# Data for crystals of four elements: effective hole mass and minimum direct gap

The table below lists the effective hole mass and minimum direct gap of 9 crystals of four elements, as I calculated them with r2SCAN+rVV10 in the unnamed plane-wave code. The crystal structures come from an earlier relaxation with rVV10.

| crystal | structure | hole mass (mₑ) | minimum direct gap (eV) |
|---|---|---|---|
| GeSnBi4Te8 | C2/m | 0.10 | 0.635 |
| Pb4Te2SeS | Pm | 0.18 | 0.840 |
| Ge6Sn2Te3Se5 | Pm | 0.31 | 0.723 |
| Sn4Te2SeS | Pm | 0.37 | 0.926 |
| Pt2Sn2Se5S3 | Pm | 0.44 | 1.194 |
| Ge4Te2SeS | Pm | 0.51 | 0.874 |
| Ge3SnSe2S2 | Pm | 0.54 | 1.447 |
| GeBi2Te2S2 | R3m | 1.41 | 0.746 |
| LiCoH4O4 | P-1 | 5.08 | 1.953 |

No crystal here has a minimum direct gap above that of LiCoH4O4 (1.953 eV) or below that of GeSnBi4Te8 (0.635 eV). Where the effective hole mass is larger, the minimum direct gap tends to be larger too. The tendency does not hold for GeBi2Te2S2 and Sn4Te2SeS. The effective hole mass of GeBi2Te2S2 is larger (1.41 mₑ against 0.37 mₑ), but its minimum direct gap (0.746 eV) is smaller than that of Sn4Te2SeS (0.926 eV). One element changes down its group in Ge4Te2SeS 0.874 eV, Sn4Te2SeS 0.926 eV, Pb4Te2SeS 0.840 eV, and the minimum direct gap follows no single direction.